# Computed maximum zone-centre phonon frequency without LO shift, minimum optical phonon frequency, formation energy and Young's modulus for a set of crystals of space group C2/m

The following table gives the maximum zone-centre phonon frequency without LO shift, minimum optical phonon frequency, formation energy and Young's modulus of 11 crystals of space group C2/m, as calculated in UPET with PET-OMat-S.

```
crystal,"max. phonon at Γ, no LO shift (cm⁻¹)",min. optical phonon at Γ (cm⁻¹),formation energy (eV/atom),Young's modulus (GPa)
Ta4Co7Ag,387.7,-69.20,-0.052,254.02
TaCu,266.4,58.34,0.245,135.14
ZnFeB8,871.5,65.78,0.261,266.05
TaCu5,237.7,70.79,0.108,117.68
Fe3Ni2Pd,279.0,82.79,0.008,162.51
Y5InN6,545.4,85.10,-1.446,242.16
Al2Cu2Pt,308.9,96.98,-0.510,128.15
Nb5V2,209.7,121.36,0.063,47.20
CaZrMn4Si4,428.8,125.84,-0.527,177.48
Hf2TiMoC4,697.1,129.28,-0.732,439.79
Sc2AlInN4,631.7,143.12,-1.134,280.71
```

The maximum zone-centre phonon frequency without LO shift ranges from 209.7 cm⁻¹ for Nb5V2 to 871.5 cm⁻¹ for ZnFeB8. The Young's modulus and the maximum zone-centre phonon frequency without LO shift mostly move in the same direction. A crystal with a higher Young's modulus usually also has a higher maximum zone-centre phonon frequency without LO shift. One exception: Ta4Co7Ag has a higher Young's modulus than Y5InN6 (254.02 GPa against 242.16 GPa), while the maximum zone-centre phonon frequency without LO shift of Ta4Co7Ag is lower (387.7 cm⁻¹ against 545.4 cm⁻¹). Averaged over the 3 crystals that contain copper, the maximum zone-centre phonon frequency without LO shift is 271.0 cm⁻¹, compared with 506.4 cm⁻¹ for the rest. For reading the phonon table: a negative frequency is an imaginary one, and its presence means that this form of the structure is not stable.